Here you will find 9 point defects in crystals that contain silicon together with their density of states near the Fermi level and change in volume per atom. Every value comes from an LDA calculation run in VASP 6.6.1.

\begin{tabular}{lrrrr}
\hline
crystal & crystal structure & defect & DOS within 0.4 eV of the Fermi level (states/eV per atom) & change in volume (\%) \\
\hline
TiSi & Pnma & 6.25\% Bi & 0.420 & 2.99 \\
TiVSi2 & Pmmm & 25\% W & 0.646 & 1.99 \\
TiMoSi2 & Pmm2 & Zn-doped, cell of 32 atoms & 0.496 & -0.04 \\
CoNiSi4 & R-3m & 25\% Sn & 0.281 & 14.00 \\
PtSi & Pnma & 25\% Zn & 0.300 & 0.19 \\
CoNi3Si8 & C2/m & Pt-doped, cell of 36 atoms & 0.208 & 2.00 \\
Pd3PtSi2Ge2 & Pm & 25\% Pb & 0.275 & 4.28 \\
ZrHf2TiSi8 & Pm & Ga-doped, cell of 24 atoms & 0.222 & 0.46 \\
Co2NiSi6 & P-3m1 & Zn-doped, cell of 36 atoms & 0.186 & 1.78 \\
\hline
\end{tabular}

The change in volume per atom spans from -0.04 % for Zn-doped TiMoSi2 up to 14.00 % for CoNiSi4 with 25% Sn. We see no clear connection between change in volume per atom and density of states near the Fermi level across these crystals. If you split the table, the 3 crystals that contain nickel come to a mean change in volume per atom of 5.93 %, compared with 1.65 % for the rest.